**Table of minimum direct gaps for crystals of space group I-42d that contain selenium**

For 6 crystals of space group I-42d that contain selenium, the minimum direct gaps were calculated with r2SCAN+rVV10. The calculations were run in VASP, and the results are collected in the table. Prior to these calculations, the structures were relaxed with PBEsol. The mean atomic mass is derived from the formula of each crystal rather than calculated.

```
crystal	mean atomic mass (u)	minimum direct gap (eV)
KInSe2	78.0	1.845
LiInSe2	69.9	2.116
GaCuSe2	72.8	0.553
MgCdSe2	73.7	2.106
SnSe2	92.2	1.408
InAgSe2	95.2	0.295
```

The largest minimum direct gap in the table is found for LiInSe2 (2.116 eV), the smallest for InAgSe2 (0.295 eV). In general, the mean atomic mass is lower where the minimum direct gap is larger. An exception is found for KInSe2 and GaCuSe2: the minimum direct gap of KInSe2 is larger (1.845 eV against 0.553 eV), yet its mean atomic mass is higher (78.0 u against 72.8 u).